Point defects in crystals that contain lithium: distance to the site's neighbours, change in volume per atom and maximum gap near the Fermi level

For 14 point defects in crystals that contain lithium, I computed the distance to the site's neighbours, change in volume per atom and maximum gap near the Fermi level with GPAW 26.7.0 at the PBE level, and the results are collected in the following table.

| crystal | crystal structure | defect | mean distance to neighbours (Å) | change in volume (%) | max. gap near the Fermi level (eV) |
|---|---|---|---|---|---|
| Li3BrCl2 | P3m1 | 12.5% Se | 2.57 | -0.04 | 3.80 |
| LiH | rock salt | Pd-doped, cell of 54 atoms | 1.97 | 1.08 | 0.85 |
| Li4AgCl5 | R-3m | Hg-doped, cell of 30 atoms | 3.00 | 3.85 | 1.88 |
| LiBeAs | P4/nmm | Ge-doped, cell of 24 atoms | 2.36 | -0.24 | 0.72 |
| Li2Zn2AsP | R3m | S-doped, +1.2% biaxial strain in the (0001) plane, cell of 24 atoms | 2.59 | 0.36 | 0.58 |
| LiC | Immm | 6.25% Mg, −1.5% biaxial strain in the (100) plane | 2.17 | -0.94 | 3.09 |
| Li2CdSnS4 | Pmn2_1 | As-doped, cell of 32 atoms | 2.66 | 1.30 | 0.73 |
| Li3PS4 | Fmm2 | Ge-doped, −0.75% biaxial strain in the (110) plane, cell of 32 atoms | 2.23 | 1.24 | 2.79 |
| LiBC | P6_3/mmc | Mg-doped, cell of 54 atoms | 2.38 | 0.41 | 0.82 |
| LiYS2 | R-3m | 25% Ti | 2.57 | -5.03 | 1.21 |
| KNaLi2Se2 | P4mm | Sb-doped, cell of 24 atoms | 2.85 | 4.14 | 1.09 |
| NaLi2PS4 | I-4 | Se-doped, cell of 32 atoms | 2.23 | 1.03 | 2.25 |
| Li4SeS | R-3m | 14.3% As | 2.62 | 1.61 | 2.29 |
| Li4Zn4As3P | P-43m | C-doped, cell of 48 atoms | 2.27 | -2.41 | 0.69 |

Among these crystals, the maximum gap near the Fermi level reaches its maximum of 3.80 eV for Li3BrCl2 with 12.5% Se and its minimum of 0.58 eV for S-doped Li2Zn2AsP. I find no clear connection between the distance to the site's neighbours and the maximum gap near the Fermi level of these crystals.